Below are 15 crystals that contain aluminium. The minimum optical phonon frequency and shear modulus shown for them are PET-MAD-S 1.6 results from UPET. The mean atomic mass needs no calculation of this kind. You can read it off the formula.

```json
[
  {"crystal": "YSc4AlN6 (P2/m)", "min. optical phonon at Γ (cm⁻¹)": -51, "mean atomic mass (u)": 31.6, "shear modulus (GPa)": 143.9},
  {"crystal": "AlRu3 (Immm)", "min. optical phonon at Γ (cm⁻¹)": 21, "mean atomic mass (u)": 82.5, "shear modulus (GPa)": 124.7},
  {"crystal": "YSc2AlN4 (C2/m)", "min. optical phonon at Γ (cm⁻¹)": 29, "mean atomic mass (u)": 32.7, "shear modulus (GPa)": 134.8},
  {"crystal": "Al5InAs3P3 (Cm)", "min. optical phonon at Γ (cm⁻¹)": 52, "mean atomic mass (u)": 47.3, "shear modulus (GPa)": 39.9},
  {"crystal": "AlIn4P5 (Cm)", "min. optical phonon at Γ (cm⁻¹)": 63, "mean atomic mass (u)": 64.1, "shear modulus (GPa)": 33.5},
  {"crystal": "Al5AsP4 (R3m)", "min. optical phonon at Γ (cm⁻¹)": 64, "mean atomic mass (u)": 33.4, "shear modulus (GPa)": 46.0},
  {"crystal": "Al2GaSb2P (Imm2)", "min. optical phonon at Γ (cm⁻¹)": 67, "mean atomic mass (u)": 66.4, "shear modulus (GPa)": 33.2},
  {"crystal": "AlInCu (Fmmm)", "min. optical phonon at Γ (cm⁻¹)": 71, "mean atomic mass (u)": 68.4, "shear modulus (GPa)": 23.9},
  {"crystal": "Al4CuPt (R-3m)", "min. optical phonon at Γ (cm⁻¹)": 96, "mean atomic mass (u)": 61.1, "shear modulus (GPa)": 48.1},
  {"crystal": "Al3As2P (Imm2)", "min. optical phonon at Γ (cm⁻¹)": 101, "mean atomic mass (u)": 43.6, "shear modulus (GPa)": 42.3},
  {"crystal": "AlGaInN3 (I4mm)", "min. optical phonon at Γ (cm⁻¹)": 102, "mean atomic mass (u)": 42.3, "shear modulus (GPa)": 103.3},
  {"crystal": "Mg2AlPd (F-43m)", "min. optical phonon at Γ (cm⁻¹)": 121, "mean atomic mass (u)": 45.5, "shear modulus (GPa)": 33.7},
  {"crystal": "Al7Mo (Pm-3)", "min. optical phonon at Γ (cm⁻¹)": 131, "mean atomic mass (u)": 35.6, "shear modulus (GPa)": 63.3},
  {"crystal": "AlGaSeO6 (P-42_1m)", "min. optical phonon at Γ (cm⁻¹)": 152, "mean atomic mass (u)": 30.2, "shear modulus (GPa)": 134.9},
  {"crystal": "AlB4N5 (R3m)", "min. optical phonon at Γ (cm⁻¹)": 175, "mean atomic mass (u)": 14.0, "shear modulus (GPa)": 241.2}
]
```

Now compare the mean atomic mass with the shear modulus. Crystals whose mean atomic mass is higher mostly have a lower shear modulus. This is a tendency, not a strict rule. Compare AlRu3 with Mg2AlPd. The mean atomic mass is 82.5 u for AlRu3 and 45.5 u for Mg2AlPd. The shear modulus is 124.7 GPa for AlRu3 and 33.7 GPa for Mg2AlPd. So here the trend breaks, since the shear modulus of AlRu3 is higher. Now split the table. 4 crystals contain nitrogen. Their mean shear modulus is 155.8 GPa. The others average 56.7 GPa. The table lists the phonon frequencies. Any negative value in it is really an imaginary frequency. Where one shows up, the structure is not stable in this form.